The table below lists the band gap and mean nearest-neighbour distance of 7 crystals that contain antimony, which I calculated with revPBE in GPAW 26.7.0. The mean atomic mass was not a result of the calculations but followed from the formula.

```
crystal            band gap (eV)  mean atomic mass (u)  mean nearest-neighbour distance (Å)
Al3SbAsP (Imm2)             1.18                 51.43                               2.5029
Al2GaSb2As (Imm2)           0.44                 73.69                               2.5777
AlGa3Sb2P2 (Amm2)           0.17                 67.70                               2.5146
GaAlSb2 (R3m)               0.16                 85.06                               2.7090
SnSb (P6/mmm)               0.00                120.23                               3.1265
InSb (wurtzite)             0.00                118.29                               2.8878
AlGa3Sb4 (P3m1)             0.00                 90.40                               2.7086
```

The mean atomic mass and the band gap tended to move in opposite directions: where the mean atomic mass was higher, the band gap was mostly smaller. One exception was Al2GaSb2As: its mean atomic mass was higher than that of AlGa3Sb2P2 (73.69 u against 67.70 u), yet its band gap was larger (0.44 eV against 0.17 eV).